The following table gives ionisation energy, band gap and electron affinity for each of 12 films with (110) faces, as calculated at the LDA level in SIESTA. The geometries were taken from an earlier relaxation with PBEsol.

```
crystal       crystal structure             film  ionisation energy (eV)  band gap (eV)  electron affinity (eV)
CsKSiF6(110)              F-43m            6.1 Å                    7.94           7.11                   0.826
MgF2(110)                rutile           13.1 Å                    9.13           5.71                   3.416
HfSiO4(110)            I4_1/amd           11.6 Å                    8.14           4.45                   3.690
SiGeO4(110)              C222_1           15.0 Å                    8.46           4.12                   4.341
SiO2(110)                rutile           14.8 Å                    8.21           3.75                   4.456
Si2N2O(110)              Cmc2_1           18.8 Å                    6.99           3.73                   3.263
ZrHfO4(110)              I4_1/a            3.6 Å                    6.37           3.59                   2.778
HfTiO4(110)            I4_1/amd            7.1 Å                    7.67           3.00                   4.663
C(110)                  diamond  7.5 Å, H-capped                    3.53           2.88                   0.647
BeTe(110)           zinc blende           11.9 Å                    5.49           1.72                   3.771
AlN(110)              rock salt           17.2 Å                    4.77           1.21                   3.562
GaSb(110)           zinc blende           17.3 Å                    4.55           0.43                   4.118
```

There is a general tendency for the ionisation energy to be higher in crystals whose band gap is larger. An exception is found in CsKSiF6(110) and SiGeO4(110). The band gap is 7.11 eV for CsKSiF6(110) and 4.12 eV for SiGeO4(110), so CsKSiF6(110) has the larger band gap, while its ionisation energy, 7.94 eV, is lower than that of SiGeO4(110), 8.46 eV. The largest band gap in the table belongs to CsKSiF6(110), at 7.11 eV, and the smallest to GaSb(110), at 0.43 eV.